The following 11 crystals of space group Cmmm that contain nitrogen are shown with mean nearest-neighbour distances. The calculations used r2SCAN and were run in VASP 6.6.1. The mean atomic mass needs no calculation. The formula alone fixes it.

| crystal | mean atomic mass (u) | mean nearest-neighbour distance (Å) |
|---|---|---|
| Hf3CN2 | 95.92 | 2.267 |
| Y3InN4 | 54.70 | 2.400 |
| ScTaN2O | 53.98 | 1.951 |
| ZrNb7N8 | 53.35 | 2.185 |
| HfTi3N4 | 47.26 | 2.148 |
| ScInN2 | 46.95 | 2.257 |
| Ga7InN8 | 44.68 | 2.081 |
| YScGa2N4 | 41.17 | 2.230 |
| Y2Sc5InN8 | 39.34 | 2.283 |
| YScAl2N4 | 30.48 | 2.198 |
| Ti2CN | 30.44 | 2.128 |

The mean atomic mass does not follow the mean nearest-neighbour distance in any clear way.